Films with (10-10) faces and their density of states near the Fermi level, work function and net spin moment per atom

Calculations with PBEsol in SIESTA 5.4.2 gave the density of states near the Fermi level, work function and net spin moment per atom of 6 films with (10-10) faces. The table shows the results. A separate relaxation with PBE gave the crystal structures used here.

```
crystal         crystal structure    film  DOS within 0.2 eV of the Fermi level (states/eV per atom)  work function (eV)  net moment per atom (μB)
MnCdTe2(10-10)              P-3m1  11.0 Å                                                       0.30                4.90                     1.217
CrSb(10-10)             NiAs type  13.9 Å                                                       0.51                4.78                     1.463
NbMnAs2(10-10)              P-3m1   9.3 Å                                                       0.73                4.71                     0.878
CoRu(10-10)                 P-3m1   9.2 Å                                                       1.21                4.63                     0.813
CoRh(10-10)                  R-3m   3.8 Å                                                       1.64                4.50                     1.385
Co2Rh(10-10)            CdI2 type   9.0 Å                                                       1.33                4.43                     1.370
```

The work function ranges from 4.43 eV for Co2Rh(10-10) to 4.90 eV for MnCdTe2(10-10). Crystals with a larger work function mostly have a lower density of states near the Fermi level. CoRh(10-10) and Co2Rh(10-10) go against this trend. CoRh(10-10) has the larger work function of the two, 4.50 eV against 4.43 eV. Yet its density of states near the Fermi level is higher: 1.64 states/eV per atom against 1.33 states/eV per atom.